Table of volume per atom, band gap and density for crystals of two elements

The values in the following table are the volume per atom, band gap and density of 7 crystals of two elements. I obtained them from r2SCAN+SOC calculations carried out in the unnamed code.

| crystal | structure | volume per atom (Å³) | band gap (eV) | density (g/cm³) |
|---|---|---|---|---|
| TaN | P-62m | 11.3 | 0.0 | 14.3 |
| W2B | I4/mcm | 12.3 | 0.0 | 17.1 |
| ZrO2 | C2/m | 14.9 | 5.0 | 4.6 |
| GaP | zinc blende | 20.2 | 1.9 | 4.1 |
| ZrS2 | CdI2 type | 23.8 | 1.4 | 3.6 |
| InP | wurtzite | 25.7 | 1.1 | 4.7 |
| GaSe | R3m | 26.8 | 1.8 | 4.6 |

No crystal here exceeds the density of W2B, which is 17.1 g/cm³, and none falls below that of ZrS2, which is 3.6 g/cm³. I see a general tendency for the density to be lower in crystals whose band gap is larger. The density of ZrO2 is higher than that of ZrS2 (4.6 g/cm³ against 3.6 g/cm³), even though ZrO2 has the larger band gap (5.0 eV against 1.4 eV).